Band gap, volume per atom and density of crystals that contain magnesium

Below are the band gap, volume per atom and density of 15 crystals that contain magnesium. None of these numbers are measured. They come from PBEsol calculations done in VASP. The mean atomic mass in the table is not a calculated result. It follows directly from the formula.

```
crystal              structure  band gap (eV)  mean atomic mass (u)  volume per atom (Å³)  density (g/cm³)
MgW                       Cmmm            0.0                 104.1                    17               10
MgSnSb2                  P-4m2            0.0                  96.6                    34                5
MgSb                 rock salt            0.0                  73.0                    25                5
MgSe                 rock salt            1.8                  51.6                    20                4
MgSe                      Imm2            2.5                  51.6                    26                3
MgSe                      P3m1            2.5                  51.6                    26                3
Lu2MgH6                  P-3m1            0.0                  42.3                     9                8
Mg3Zn5O8                    Cm            1.5                  33.0                    12                5
MgS                  rock salt            2.7                  28.2                    17                3
MgAgH3        cubic perovskite            0.2                  27.0                    10                4
K4Mg3CuF12              P4/mmm            2.5                  26.0                    13                3
Mg2NCl                    R-3m            2.3                  24.5                    14                3
MgO                        P-1            4.6                  20.2                     9                4
MgH8C2S2N2O4            P2_1/c            4.4                  11.2                    12                2
MgH2                        P1            0.0                   8.8                     9                2
```

- Among the crystals, 4 contain hydrogen. Their average volume per atom is 10 Å³, against 19 Å³ for the rest of the table.
- If you compare volumes per atom and mean atomic masses, the crystals with the larger volumes per atom mostly also have the higher mean atomic masses.
- Mg2NCl and Lu2MgH6 are a case where the trend breaks. Although Mg2NCl has the larger volume per atom, at 14 Å³ versus 9 Å³, its mean atomic mass is lower, at 24.5 u versus 42.3 u.